# Films that contain tellurium: work function and surface energy

Calculations with VASP 6.6.1 at the r2SCAN level furnish the work function and surface energy of the 10 films that contain tellurium collected in the following table.

```
crystal,crystal structure,film,work function (eV),surface energy (J/m²)
Cu3SbTe4(100),I-42m,12.1 Å,5.041,0.465
La2BiTe(110),I4_1/amd,9.2 Å,3.063,0.860
PdTe2(111),Pa-3,7.6 Å,4.941,0.474
Ga2Te5(100),I4/m,3.9 Å,5.771,0.354
Cu2GeTe3(010),Imm2,18.8 Å,4.696,0.327
Pd2Te3(11-20),R-3,10.6 Å,5.035,0.383
Ta4InTe4Se4(001),F-43m,5.5 Å,4.670,0.318
Sn3Te2Se(010),C2/m,19.7 Å,4.159,0.274
SnTe(110),rock salt,11.3 Å,4.401,0.353
LaBiTe2O(110),P4/nmm,6.4 Å,3.521,0.558
```

As far as these crystals are concerned, the work function and the surface energy seem to vary independently. No crystal in the table exceeds Ga2Te5(100) in work function (5.771 eV), and none falls below La2BiTe(110) (3.063 eV).